**Crystals of space group I-4: minimum direct gaps**

Let's look at 12 crystals of space group I-4. We use VASP with HSE06 to calculate their minimum direct gaps, and the table sums them up. We don't relax the structures in these runs. That step uses r2SCAN, a different method, and happens first. The formula alone fixes the mean atomic mass, so that column needs no calculation.

| crystal | mean atomic mass (u) | minimum direct gap (eV) |
|---|---|---|
| Al4InSb4P | 74.1 | 2.01 |
| MgHg4S5 | 98.7 | 1.16 |
| Ga4As2PN | 59.2 | 1.26 |
| ZnCu2SiS4 | 43.6 | 3.04 |
| AlTlAg2S4 | 71.9 | 1.57 |
| InCu2BTe4 | 95.4 | 1.66 |
| Al4GaAs5 | 55.2 | 2.56 |
| ZrAlAgTe4 | 105.2 | 1.95 |
| InTlAg2S4 | 82.9 | 0.89 |
| Mg4BeSe5 | 50.1 | 3.75 |
| Zr2TiGeO8 | 35.9 | 5.20 |
| Si2Ge4SnPb | 84.1 | 0.62 |

The minimum direct gap runs from 0.62 eV for Si2Ge4SnPb up to 5.20 eV for Zr2TiGeO8. The table shows a clear tendency. Crystals whose minimum direct gap is larger mostly have a mean atomic mass that is lower. One exception shows up with ZrAlAgTe4 and InTlAg2S4: ZrAlAgTe4 has the larger minimum direct gap (1.95 eV against 0.89 eV), and still its mean atomic mass is higher, 105.2 u against 82.9 u.